Table of electron affinity and band gap, calculated with LDA in VASP 6.6.1, covering 10 films with (11-20) faces that contain nitrogen. Before these runs the structures were relaxed with a different method, PBE.

```
crystal	crystal structure	film	electron affinity (eV)	band gap (eV)
ScAlInN3(11-20)	P3m1	9.4 Å	4.495	0.361
AlGaAsN(11-20)	P3m1	7.2 Å	4.820	0.425
Sc3InN4(11-20)	R-3m	8.1 Å	3.605	0.460
SrMg2N2(11-20)	P-3m1	7.3 Å	2.984	0.661
B2PN(11-20)	R3m	5.8 Å	4.485	1.091
ZnSiN2(11-20)	P3m1	6.2 Å	4.473	1.266
AlN(11-20)	P6_3/mmc	9.9 Å	2.986	1.998
GaAlN2(11-20)	P3m1	6.3 Å	4.040	2.108
ScAlN2(11-20)	P3m1	10.0 Å	2.401	2.186
AlBN2(11-20)	P3m1	8.6 Å	2.753	2.677
```

- The largest band gap in the table is that of AlBN2(11-20) (2.677 eV), the smallest that of ScAlInN3(11-20) (0.361 eV).
- There is a general tendency here for a larger band gap to go with a smaller electron affinity.
- GaAlN2(11-20) goes against this: its band gap is larger than that of SrMg2N2(11-20) (2.108 eV against 0.661 eV), yet its electron affinity of 4.040 eV is larger than the 2.984 eV of SrMg2N2(11-20).
- The 6 crystals that contain aluminium have a mean band gap of 1.626 eV, the others one of 0.870 eV.